In this example, SevenNet 0.13.0 and SevenNet-l3i5 were used to calculate the maximum zone-centre phonon frequency without LO shift, bulk modulus and Young's modulus for 13 crystals that contain tellurium, and the results are collected in the table below.

| crystal | structure | max. phonon at Γ, no LO shift (cm⁻¹) | bulk modulus (GPa) | Young's modulus (GPa) |
|---|---|---|---|---|
| Zn5Te4Se | I-4m2 | 190.8 | 48 | 53 |
| Mg3Cd2Te3Se2 | Cm | 260.8 | 35 | 35 |
| Sn2Te5 | C2/m | 161.7 | 19 | 19 |
| RuTeS | Cm | 346.2 | 82 | 65 |
| Ba2MgTeO6 | Fm-3m | 682.1 | 106 | 176 |
| ScCuTe2 | P3m1 | 233.2 | 57 | 47 |
| Zn2Cd2Te3Se | R3m | 177.9 | 41 | 41 |
| HgPbTe2 | P3m1 | 119.6 | 25 | 10 |
| Mg2Cd2TeS3 | Pmmm | 246.7 | 65 | 70 |
| Li2SnTeO6 | R3 | 725.8 | 122 | 195 |
| AlInCu2Te4 | I-4 | 279.5 | 46 | 50 |
| GaSbTe3 | Cc | 189.5 | 13 | 13 |
| Mg6TeSe2S3 | P4/mmm | 292.2 | 64 | 91 |

Next, compare Young's modulus and bulk modulus. In this table, a higher Young's modulus usually goes along with a higher bulk modulus. Exceptions do occur, such as Mg6TeSe2S3 compared with RuTeS. With 91 GPa against 65 GPa, Mg6TeSe2S3 has the higher Young's modulus, but its bulk modulus (64 GPa) is lower than that of RuTeS (82 GPa). A quick scan shows that the bulk modulus ranges from 13 GPa for GaSbTe3 up to 122 GPa for Li2SnTeO6. Calculations of this kind do not tell us whether all of these crystals can be made, and some of them exist only on paper.